Here we turn to 10 selenium vacancies. Their maximum shift of a host atom, outward shift of the neighbours, defect formation energy and gap between filled and empty levels, as listed in the table, come from calculations with PBE performed in VASP 6.6.1.

| crystal | crystal structure | defect | max. shift of a host atom (Å) | mean outward shift of neighbours (Å) | defect formation energy (eV) | gap between filled and empty levels (eV) |
|---|---|---|---|---|---|---|
| InBiSe3 | – | Se vacancy (next to 1 Bi and 2 In), sheet, cell of 19 atoms | 0.3 | 0.164 | 1.84 | 0.000 |
| Pb2TeSe | R-3m | Se vacancy, cell of 31 atoms | 0.1 | -0.062 | 2.27 | 0.060 |
| Sc4Te3Se3 | – | Se vacancy (6-fold site), sheet, cell of 19 atoms | 0.1 | 0.046 | 3.92 | 0.269 |
| RbLuSe2 | R-3m | Se vacancy, cell of 27 atoms | 0.1 | -0.008 | 4.54 | 0.289 |
| Cd5TeSe4 | R3m | Se vacancy (site 1 of 4), cell of 29 atoms | 0.7 | -0.270 | 2.70 | 0.456 |
| Mg4TeSeS2 | Cmmm | Se vacancy, cell of 31 atoms | 0.1 | -0.126 | 3.67 | 0.595 |
| Cd3Te2Se | P3m1 | Se vacancy, cell of 23 atoms | 0.8 | -0.037 | 2.49 | 0.863 |
| Cs5AgSe3 | P-62m | Se vacancy, cell of 26 atoms | 2.4 | -2.373 | 2.49 | 1.245 |
| TaCu3Se4 | P-43m | Se vacancy, cell of 31 atoms | 0.3 | -0.175 | 3.65 | 1.312 |
| Zn2SeS | P-4m2 | Se vacancy, cell of 31 atoms | 0.7 | -0.139 | 3.30 | 1.677 |

The outward shift of the neighbours ranges from -2.373 Å for the Se vacancy in Cs5AgSe3 to 0.164 Å for the Se vacancy in InBiSe3. Broadly speaking, outward shift of the neighbours and gap between filled and empty levels move in opposite directions: the crystals whose outward shift of the neighbours is larger mostly show a smaller gap between filled and empty levels. A comparison of the Se vacancy in RbLuSe2 with the Se vacancy in Pb2TeSe runs the other way. With -0.008 Å against -0.062 Å, the outward shift of the neighbours of the Se vacancy in RbLuSe2 is larger, while its gap between filled and empty levels, 0.289 eV against 0.060 eV, is larger. Each defect is taken as neutral, and its energy is stated for atoms exchanged with the pure elements.